Computed volume per atom and density across crystals that contain vanadium

For 8 crystals that contain vanadium, we calculated the volume per atom and density using rev-vdW-DF2 as implemented in VASP 6.6.1, and the results are collected here. The mean atomic mass is set by the formula, not by the calculations.

| crystal | mean atomic mass (u) | volume per atom (Å³) | density (g/cm³) |
|---|---|---|---|
| VMoP2Cl2 (P-6m2) | 46.62 | 16.823 | 4.6 |
| VCrSe2S2 (P3m1) | 54.17 | 17.806 | 5.1 |
| VMoSe2S2 (P3m1) | 61.49 | 18.790 | 5.4 |
| Zr2VSe6 (P-3m1) | 78.58 | 23.250 | 5.6 |
| V2GaC (R3m) | 45.90 | 11.817 | 6.5 |
| VWSe2S2 (P3m1) | 76.14 | 18.688 | 6.8 |
| VMo3Te3Se5 (P3m1) | 93.04 | 22.152 | 7.0 |
| VWSe3S (P3m1) | 83.96 | 19.575 | 7.1 |

The volume per atom and the mean atomic mass broadly rise together: where the volume per atom is larger, the mean atomic mass is mostly higher. For VMoSe2S2 and VWSe2S2 the pattern is reversed: VMoSe2S2 leads in volume per atom (18.790 Å³ against 18.688 Å³), yet its mean atomic mass is lower (61.49 u against 76.14 u). Down a single group of the periodic table, the volume per atom goes up and down: VCrSe2S2 17.806 Å³, VMoSe2S2 18.790 Å³, VWSe2S2 18.688 Å³.